For 11 crystals that contain oxygen we calculated the density and mean nearest-neighbour distance with PBE+D3(BJ) in SIESTA 5.4.2, and the table collects the results. We didn't compute the mean atomic mass. It is set by the formula of each crystal.

| crystal | structure | density (g/cm³) | mean atomic mass (u) | mean nearest-neighbour distance (Å) |
|---|---|---|---|---|
| Mg2Zn2Cd2S5O | Cm | 3.89 | 48 | 2.30 |
| Ba2AgIO6 | Fm-3m | 6.49 | 61 | 2.23 |
| CO2 | Ima2 | 2.64 | 15 | 1.40 |
| ZnCdO2 | P-4m2 | 6.13 | 52 | 2.05 |
| SrSnO3 | cubic perovskite | 6.06 | 51 | 2.23 |
| K2BaSnO4 | C2/m | 4.75 | 50 | 2.34 |
| Si2GeO6 | C222 | 2.82 | 25 | 1.65 |
| ZnCdO2 | P3m1 | 6.10 | 52 | 2.04 |
| CaSnBi2O6 | R-3 | 7.29 | 67 | 2.19 |
| Li4SO | P4/mmm | 1.87 | 13 | 2.16 |
| AlGaO3 | R32 | 5.16 | 29 | 1.91 |

As a rough pattern, crystals with a higher density also tend to have a higher mean atomic mass, though not every pair follows it. Not every pair fits. For AlGaO3 the density is 5.16 g/cm³ and for Mg2Zn2Cd2S5O it is 3.89 g/cm³, so AlGaO3 is ahead there. Its mean atomic mass, however, is lower: 29 u for AlGaO3, 48 u for Mg2Zn2Cd2S5O. Here Mg2Zn2Cd2S5O has heavier atoms than AlGaO3 and is still less dense. The explanation is the volume: each atom of Mg2Zn2Cd2S5O takes 20.7 Å³, each atom of AlGaO3 only 9.3 Å³. Density is mean atomic mass divided by volume per atom, so nothing else is needed. Of all the crystals here, CaSnBi2O6 has the highest density, at 7.29 g/cm³, and Li4SO has the lowest, at 1.87 g/cm³.